Calculations with PBEsol in SIESTA were made for 12 crystals with the Heusler structure that contain platinum, and the lattice parameter a and Fermi velocity obtained from them are listed below.

| crystal | a (Å) | mean Fermi velocity (×10⁵ m/s) |
|---|---|---|
| LiY2Pt | 6.9549 | 3.15 |
| LaTiPt2 | 6.7889 | 3.26 |
| LiLu2Pt | 6.7818 | 3.18 |
| TiHgPt2 | 6.3771 | 4.73 |
| GaPt2W | 6.2657 | 4.49 |
| GaPt2Re | 6.2241 | 2.91 |
| TiZnPt2 | 6.1721 | 4.69 |
| MnGaPt2 | 6.1442 | 6.32 |
| LiTiPt2 | 6.0825 | 5.32 |
| LiZn2Pt | 5.9850 | 10.50 |
| Al2NiPt | 5.9577 | 7.93 |
| BeGaPt2 | 5.9528 | 7.31 |

Where the lattice parameter a was larger, the Fermi velocity was mostly lower. This did not hold for LaTiPt2 and GaPt2Re. The lattice parameter a of LaTiPt2 was larger (6.7889 Å against 6.2241 Å), while its Fermi velocity was higher (3.26 ×10⁵ m/s against 2.91 ×10⁵ m/s). LiZn2Pt and BeGaPt2 also ran against the tendency. LiZn2Pt had the larger lattice parameter a, 5.9850 Å against 5.9528 Å, but its Fermi velocity was higher, 10.50 ×10⁵ m/s compared with 7.31 ×10⁵ m/s. Of all the crystals listed, LiZn2Pt had the highest Fermi velocity and GaPt2Re the lowest.